For 11 crystals of space group Aem2, the minimum direct gap, volume per atom and effective electron mass were calculated with PBEsol in VASP 6.6.1, and the results are collected in the following table.

| crystal | minimum direct gap (eV) | volume per atom (Å³) | electron mass (mₑ) |
|---|---|---|---|
| In2CdSe4 | 0.653 | 28.209 | 0.091 |
| ZnIn2Se4 | 0.845 | 26.489 | 0.095 |
| AlIn3AsP3 | 0.844 | 24.657 | 0.073 |
| LiGaTeS | 0.980 | 24.303 | 0.305 |
| Al2Ga2SbAs2P | 0.716 | 23.540 | 0.145 |
| GaInHgS4 | 0.806 | 23.373 | 0.145 |
| LaMgAlO4 | 2.600 | 12.994 | 0.439 |
| LaYMgO4 | 3.892 | 12.838 | 1.123 |
| LaLuMgO4 | 4.027 | 12.676 | 1.242 |
| LaMgScO4 | 3.553 | 12.480 | 1.095 |
| GaH3NF3 | 5.537 | 8.979 | 0.541 |

The largest minimum direct gap in the table is found for GaH3NF3 (5.537 eV), and the smallest minimum direct gap for In2CdSe4 (0.653 eV). Crystals with a larger minimum direct gap tend to have a larger effective electron mass as well. The tendency does not hold for AlIn3AsP3 and Al2Ga2SbAs2P. Here AlIn3AsP3 has the larger minimum direct gap (0.844 eV, against 0.716 eV for Al2Ga2SbAs2P), but its effective electron mass, 0.073 mₑ, is smaller than the 0.145 mₑ found for Al2Ga2SbAs2P. Averaged over the 4 crystals that contain indium, the minimum direct gap amounts to 0.787 eV. For the rest of the table the corresponding mean is 3.044 eV.